# Elastic constant C33, elastic constant C44 and mean nearest-neighbour distance in a set of crystals of space group P3m1

The 21 crystals of space group P3m1 in the table below are compared by their elastic constant C33, elastic constant C44 and mean nearest-neighbour distance, which were computed with UPET at the PET-MAD-S 1.6+D3(BJ) level.

```
crystal	C33 (GPa)	C44 (GPa)	mean nearest-neighbour distance (Å)
MgZnAsI	41	4	2.54
Ca2BrCl3	20	6	2.77
Cd2BrCl3	25	7	2.67
TiSnSe4	37	7	2.63
CuBiPCl	58	8	2.34
Sn4Te3SeS4	29	9	2.70
GeSnSe3S	41	9	2.59
HfSnSe3S	40	9	2.64
GaIn3Se4	44	9	2.60
Ge2SeS3	36	9	2.43
Ga7InTe3Se5	38	9	2.51
Al3Ga5S8	39	9	2.32
GaInTeSe	34	10	2.63
TiSn4Se2S8	36	10	2.56
Sn4SeS7	37	10	2.58
Sn3SeS5	38	11	2.59
Cd6SeS5	90	12	2.54
CsRbSnF6	45	17	2.20
GaAlAs2	151	32	2.44
Al2PN	254	58	2.01
AlBPN	384	86	1.77
```

- There is a tendency in the table for a larger mean nearest-neighbour distance to go together with a lower elastic constant C33, even if not every crystal fits it.
- GaIn3Se4 does not follow this trend, however: its mean nearest-neighbour distance is larger than that of Ge2SeS3 (2.60 Å against 2.43 Å), yet its elastic constant C33, 44 GPa, is higher than the 36 GPa of Ge2SeS3.
- At 2.77 Å, the mean nearest-neighbour distance of Ca2BrCl3 is the largest in the table, whereas AlBPN has the smallest mean nearest-neighbour distance, with 1.77 Å.